Densities of states near the Fermi level of crystals that contain tellurium

8 crystals that contain tellurium with their densities of states near the Fermi level, calculated with LDA in Elk. Geometries come from a relaxation with PBE+D3(BJ). Mean atomic mass follows from the formula, not from the calculations.

```
crystal    structure  DOS within 0.2 eV of the Fermi level (states/eV per atom)  mean atomic mass (u)
NbTeSe         P-6m2                                                        1.1                 99.83
BiTe       NiAs type                                                        0.6                168.29
ReTeS         P6_3mc                                                        0.8                115.29
InTe       rock salt                                                        0.5                121.21
HfTe2         P6_3mc                                                        0.3                144.56
BiTe            R-3m                                                        0.6                168.29
In2Te3          R-3m                                                        0.3                122.49
Li2Be2TeC       P4mm                                                        0.2                 28.59
```

No clear link between mean atomic mass and density of states near the Fermi level appears here.